## Maximum gap near the Fermi level and maximum atomic spin moment of point defects in crystals that contain chlorine

The table lists maximum gap near the Fermi level and maximum atomic spin moment for 7 point defects in crystals that contain chlorine, calculated with PBE+D3(BJ) in Quantum ESPRESSO.

\begin{tabular}{lrrrr}
\hline
crystal & crystal structure & defect & max. gap near the Fermi level (eV) & max. spin moment of an atom (μB) \\
\hline
AlClO & Pmmn & N-doped, cell of 24 atoms & 4.644 & 0.5 \\
MgCl2 & R-3m & Mg vacancy, +2\% biaxial strain in the (0001) plane, cell of 35 atoms & 5.228 & 0.2 \\
AlCl3 & C2/m & Cl vacancy (site 2 of 2), +2.4\% biaxial strain in the (001) plane, cell of 31 atoms & 2.976 & 0.1 \\
CdCl2 & R-3m & 25\% Sb & 1.764 & 0.3 \\
BiSCl & Pnma & Sb-doped, cell of 24 atoms & 0.925 & 0.2 \\
Pb2I3Cl & P3m1 & H interstitial, cell of 37 atoms & 1.774 & 0.1 \\
Ca2H2BrCl & P4mm & Se-doped, cell of 24 atoms & 2.614 & 0.4 \\
\hline
\end{tabular}

Knowing the maximum gap near the Fermi level of an entry says little about its maximum atomic spin moment in this table. CdCl2 with 25% Sb: maximum gap near the Fermi level 1.764 eV, maximum atomic spin moment 0.3 μB. The H interstitial in Pb2I3Cl: maximum gap near the Fermi level 1.774 eV, maximum atomic spin moment 0.1 μB. Close in maximum gap near the Fermi level, far apart in maximum atomic spin moment.